Here we give the Young's modulus and density of 13 crystals of four elements. The values come from rVV10 calculations in the unnamed plane-wave code. Note one point about the mean atomic mass. It is taken from the formula, not calculated.

| crystal | mean atomic mass (u) | Young's modulus (GPa) | density (g/cm³) |
|---|---|---|---|
| InBiTeS2 (Pm) | 103.10 | 36.26 | 6.070 |
| ZrTiP2Cl2 (Pm) | 45.32 | 47.81 | 3.336 |
| WSnTeS3 (P2_1/m) | 87.72 | 24.87 | 5.997 |
| Ga4Te2SeS (Cm) | 80.64 | 38.52 | 4.807 |
| GaInSeS (P-6m2) | 73.89 | 40.82 | 4.635 |
| AgBP2S6 (C2) | 37.30 | 26.94 | 2.932 |
| PbAs2Te2S2 (R-3m) | 96.62 | 58.80 | 5.946 |
| Sc2GeSb2Te7 (P3m1) | 108.27 | 55.45 | 5.695 |
| Mg2AsPSe6 (R3) | 62.83 | 41.87 | 4.169 |
| ZnPbTeSe (R3m) | 119.79 | 25.65 | 6.005 |
| H7C14IN2 (P-1) | 13.76 | 16.47 | 2.059 |
| WMoTeS3 (P2_1/m) | 83.93 | 77.68 | 6.720 |
| Cr2SiGeS6 (R3) | 39.71 | 59.36 | 3.366 |

The density does not follow the Young's modulus in any clear way here. The Young's modulus is highest for WMoTeS3 (77.68 GPa) and lowest for H7C14IN2 (16.47 GPa). PbAs2Te2S2 and Cr2SiGeS6 are close in Young's modulus, with 58.80 GPa and 59.36 GPa. In density they are far apart, at 5.946 g/cm³ and 3.366 g/cm³.